## Table of effective hole mass, band gap and effective electron mass for crystals of three elements

The table lists effective hole mass, band gap and effective electron mass for 6 crystals of three elements, calculated with LDA+U in SIESTA 5.4.2. The input structures are PBE relaxed structures. Mean atomic mass is not a calculated result. It follows from the formula.

| crystal | structure | hole mass (mₑ) | mean atomic mass (u) | band gap (eV) | electron mass (mₑ) |
|---|---|---|---|---|---|
| Si2CO6 | C2 | 2.8 | 18.2 | 5.8 | 0.6 |
| ZrSn3O8 | P2 | 2.8 | 47.9 | 1.8 | 0.3 |
| ZrHf3O8 | P1 | 2.3 | 62.9 | 3.6 | 1.5 |
| TiC2O6 | C222 | 2.0 | 18.7 | 2.8 | 2.1 |
| MgCo7O8 | P3m1 | 0.8 | 35.3 | 0.6 | 0.2 |
| BiAsO4 | Cmcm | 0.6 | 58.0 | 1.7 | 0.5 |

Of all entries, TiC2O6 has the largest effective electron mass, 2.1 mₑ, and MgCo7O8 the smallest effective electron mass, 0.2 mₑ. Crystals with a larger band gap mostly have a larger effective electron mass, with some exceptions. Si2CO6 and TiC2O6 go against this: Si2CO6 has the larger band gap (5.8 eV against 2.8 eV) but the smaller effective electron mass (0.6 mₑ against 2.1 mₑ).